### Results for crystals of space group Immm: band gaps

In the table that follows, 8 crystals of space group Immm are listed together with their band gaps. These values were not measured but calculated, with revTPSS in VASP. All structures used here had first been relaxed with PBEsol. The mean atomic mass was not a result of the calculations. It followed directly from the formula.

```
crystal    mean atomic mass (u)  band gap (eV)
CrB4                      19.05          0.000
ZrSi2SnO8                 32.84          2.609
Na4AgCl5                  37.71          2.869
WB4                       45.42          0.000
Zr3CN2                    52.28          0.000
TiSi2SnO8                 29.23          2.056
HfSi2SnO8                 40.11          2.729
Sc2GaN3                   33.61          0.846
```

The band gap increased step by step along the series TiSi2SnO8 2.056 eV, ZrSi2SnO8 2.609 eV, HfSi2SnO8 2.729 eV, in which one element moved down its group and nothing else changed. The values of the mean atomic mass were scattered without a clear pattern when set against the band gap. The mean band gap was 2.465 eV for the 3 crystals that contain oxygen and 0.743 eV for the others.